How point defects in crystals that contain zinc compare in distance to the site's neighbours and maximum gap near the Fermi level

The table below lists the distance to the site's neighbours and maximum gap near the Fermi level of 8 point defects in crystals that contain zinc, all calculated with LDA in CP2K.

```
crystal,crystal structure,defect,mean distance to neighbours (Å),max. gap near the Fermi level (eV)
Zn5Se2S3,R3m,20% Ga,2.3917,0.4
MgZn3O4,P3m1,"La-doped, cell of 32 atoms",2.2264,0.9
Zn6Te5Se,P31m,16.7% In,2.8599,0.7
Zn3SeS2,P3m1,12.5% N,1.9425,1.5
ZnGa2O4,spinel,"Pb-doped, cell of 28 atoms",2.2184,1.5
ZnO,zinc blende,12.5% Pb,2.2222,0.6
ZnCdTeSe,Pmm2,12.5% In,2.7548,0.3
ZnSiAsP,Cc,"Ge-doped, cell of 32 atoms",2.3544,1.1
```

In most rows, distance to the site's neighbours and maximum gap near the Fermi level pull in opposite directions: a larger distance to the site's neighbours usually comes with a smaller maximum gap near the Fermi level. The rule does not hold for every pair. Zn6Te5Se with 16.7% In has a larger distance to the site's neighbours than Zn5Se2S3 with 20% Ga (2.8599 Å against 2.3917 Å), yet a larger maximum gap near the Fermi level (0.7 eV against 0.4 eV). Comparing Ge-doped ZnSiAsP with ZnO with 12.5% Pb gives one more exception. The larger distance to the site's neighbours belongs to Ge-doped ZnSiAsP, at 2.3544 Å against 2.2222 Å, but its maximum gap near the Fermi level of 1.1 eV is still larger than the 0.6 eV of ZnO with 12.5% Pb. No other crystal in the table reaches the distance to the site's neighbours of Zn6Te5Se with 16.7% In, 2.8599 Å, and none falls below that of Zn3SeS2 with 12.5% N, 1.9425 Å.